**Calculated Young's modulus, volume per atom, minimum optical phonon frequency and density of crystals of space group Pm**

We compute the Young's modulus, volume per atom, minimum optical phonon frequency and density of 8 crystals of space group Pm with PET-OMAD-S+D3(BJ), using UPET, and collect the results in the table below.

```
crystal      Young's modulus (GPa)  volume per atom (Å³)  min. optical phonon at Γ (cm⁻¹)  density (g/cm³)
MgZn2CdS4                       61                  20.7                             44.5             3.96
TiSiGeN4                       131                  11.8                             97.8             4.10
Si7PbC8                        338                  11.0                             79.5             4.72
MgZn2CdSe4                      52                  23.9                             32.7             5.07
MgZn2CdTe4                      46                  29.6                             28.0             5.45
Cd2Hg2Te3S                      33                  30.7                             14.2             7.03
Mo4Te3Se2S3                     97                  19.4                             26.4             7.28
WMoSe2S2                       122                  17.6                             32.6             7.89
```

The table spans Young's modulus values between 33 GPa, for Cd2Hg2Te3S, and 338 GPa, for Si7PbC8. Ranked by Young's modulus, the crystals appear in precisely the opposite sequence to their ranking by volume per atom.